## Minimum direct gaps computed for crystals that contain tellurium

The table lists the minimum direct gaps of 10 crystals that contain tellurium, calculated with PW91 in GPAW 26.7.0. Before the calculations, each structure was relaxed using PBEsol. The mean atomic mass is not a calculated result. It follows directly from the formula.

```
crystal,mean atomic mass (u),minimum direct gap (eV)
Pb2TeSe (R-3m),155,0.46
Pb3TeSe2 (P-6m2),151,0.84
Pb2TeS (R-3m),144,0.48
ZnCd2Te3 (P3m1),112,0.78
GeTe (R3m),100,0.55
LiYTe2 (R-3m),88,2.01
Pb2TeO5 (C2/c),78,2.29
LiAlTe2 (I-42d),72,2.37
Pb2TeSeO6 (Pm),72,2.61
Ba2TeO5 (C2/c),60,2.52
```

There is a tendency for the minimum direct gap to be smaller when the mean atomic mass is higher. The tendency does not hold for Pb3TeSe2 and GeTe. Although Pb3TeSe2 has a higher mean atomic mass (151 u against 100 u), its minimum direct gap of 0.84 eV is larger than the 0.55 eV of GeTe. Of all entries, Pb2TeSeO6 has the largest minimum direct gap (2.61 eV) and Pb2TeSe the smallest minimum direct gap (0.46 eV).